**Crystals of space group R-3m that contain oxygen: mean nearest-neighbour distance and formation energy**

Below are 9 crystals of space group R-3m that contain oxygen with their mean nearest-neighbour distance and formation energy. We computed them with MACE-MPA-0, using MACE.

```json
[
  {"crystal": "BaPbO2", "mean nearest-neighbour distance (Å)": 2.31, "formation energy (eV/atom)": -1.56},
  {"crystal": "HfTi3O8", "mean nearest-neighbour distance (Å)": 2.07, "formation energy (eV/atom)": -3.11},
  {"crystal": "Mg3Cd2O5", "mean nearest-neighbour distance (Å)": 2.19, "formation energy (eV/atom)": -2.11},
  {"crystal": "Nb2CO", "mean nearest-neighbour distance (Å)": 2.21, "formation energy (eV/atom)": -1.23},
  {"crystal": "La4ZrHf3O14", "mean nearest-neighbour distance (Å)": 2.17, "formation energy (eV/atom)": -3.74},
  {"crystal": "LiCdO2", "mean nearest-neighbour distance (Å)": 2.24, "formation energy (eV/atom)": -1.18},
  {"crystal": "Li2Pd3SO8", "mean nearest-neighbour distance (Å)": 1.84, "formation energy (eV/atom)": -0.95},
  {"crystal": "Ba2TaSnO6", "mean nearest-neighbour distance (Å)": 2.22, "formation energy (eV/atom)": -2.71},
  {"crystal": "CaPd4O8", "mean nearest-neighbour distance (Å)": 2.10, "formation energy (eV/atom)": -0.92}
]
```

Across the table, the formation energy ranges from -3.74 eV/atom for La4ZrHf3O14 to -0.92 eV/atom for CaPd4O8. Knowing the formation energy of a crystal here does not tell much about its mean nearest-neighbour distance.